Calculated band gap and minimum optical phonon frequency for crystals that contain oxygen

This table gives calculated values of the band gap and minimum optical phonon frequency for 7 crystals that contain oxygen. All calculations were carried out with optPBE-vdW in VASP 6.6.1.

| crystal | structure | band gap (eV) | min. optical phonon at Γ (cm⁻¹) |
|---|---|---|---|
| SrAgO2 | P4/mmm | 0.0 | 88.37 |
| SiPbO3 | cubic perovskite | 1.3 | 115.41 |
| SnPb3O6 | R3 | 1.5 | 81.56 |
| Ba2ScBiO6 | R-3 | 1.6 | 22.20 |
| Sr2ScBiO6 | R-3 | 1.9 | -32.80 |
| Ca2ScBiO6 | R-3 | 2.0 | 59.96 |
| NbAlO4 | P2_12_12 | 2.3 | 123.83 |

No clear trend links the band gap to the minimum optical phonon frequency in these results. When reading the phonon frequencies, treat any negative value as an imaginary frequency. Such a frequency indicates that this form of the structure is not stable. Bear in mind that these calculations say nothing about whether every crystal here can be synthesised. Some are known only as computed structures.